### Worked example: volume per atom and bulk modulus for crystals of two elements

Each row of the table is one of 11 crystals of two elements. The columns give volume per atom and bulk modulus, calculated with AM05 and the program VASP 6.6.1.

\begin{tabular}{lrr}
\hline
crystal & volume per atom (Å³) & bulk modulus (GPa) \\
\hline
GaSb (wurtzite) & 28.714 & 46.15 \\
Si7Ge (P-43m) & 20.419 & 89.71 \\
SeS (P4/mmm) & 19.134 & 58.51 \\
LiHg (CsCl type) & 17.656 & 35.06 \\
Nb3W (Fm-3m) & 16.843 & 214.66 \\
ScRu (CsCl type) & 15.887 & 155.14 \\
InN (zinc blende) & 15.543 & 132.59 \\
InN (wurtzite) & 15.519 & 132.54 \\
CdCu (CsCl type) & 15.455 & 106.50 \\
TiP (rock salt) & 14.910 & 148.54 \\
AlN (rock salt) & 8.257 & 263.46 \\
\hline
\end{tabular}

There is a general trend between the bulk modulus and the volume per atom. It is not strict, but a higher bulk modulus mostly means a smaller volume per atom. Nb3W and CdCu run against this tendency. Although Nb3W has the higher bulk modulus (214.66 GPa, compared with 106.50 GPa for CdCu), its volume per atom of 16.843 Å³ is larger than the 15.455 Å³ of CdCu. Likewise, Si7Ge does not follow the tendency when set beside LiHg. Its bulk modulus of 89.71 GPa is higher than the 35.06 GPa of LiHg. Its volume per atom of 20.419 Å³ is nevertheless larger than the 17.656 Å³ of LiHg. Look at the column for the volume per atom. Its largest entry, 28.714 Å³, is that of GaSb. Its smallest entry, 8.257 Å³, is that of AlN. Consider only the 3 crystals that contain nitrogen. Their mean volume per atom comes to 13.106 Å³. The remaining crystals give a mean of 18.627 Å³.